**A table of formation energy, elastic constant C13 and elastic constant C44 for crystals that contain indium**

In the following table, 10 crystals that contain indium are compared by their formation energy, elastic constant C13 and elastic constant C44, each value calculated with PET-MAD-S 1.6+D3(BJ) in UPET 0.3.1. Calculations of this kind do not show whether all of these crystals can be made, and some of them exist only on paper.

| crystal | structure | formation energy (eV/atom) | C13 (GPa) | C44 (GPa) |
|---|---|---|---|---|
| GaInTeSe | P-6m2 | -0.5573 | 10 | 9 |
| Ga2In2SeS3 | P3m1 | -0.7369 | 12 | 10 |
| GaInTe2 | R3m | -0.4314 | 11 | 10 |
| GaIn3Se3S | P3m1 | -0.6810 | 13 | 10 |
| Ga2In2Se3S | P3m1 | -0.6665 | 13 | 11 |
| GaInSb2 | P3m1 | -0.1755 | 23 | 20 |
| AlGa2InSb4 | P3m1 | -0.1891 | 24 | 21 |
| Al2Ga3InP6 | R3 | -0.5395 | 37 | 37 |
| GaInAs2 | P-4m2 | -0.3834 | 47 | 43 |
| ScInN2 | R-3m | -1.1560 | 101 | 96 |

A tendency can be seen for the elastic constant C13 to be higher in crystals whose elastic constant C44 is higher. The elastic constant C13 spans from 10 GPa for GaInTeSe up to 101 GPa for ScInN2. A mean elastic constant C13 of 12 GPa is found for the 4 crystals that contain selenium, compared with 40 GPa for the others.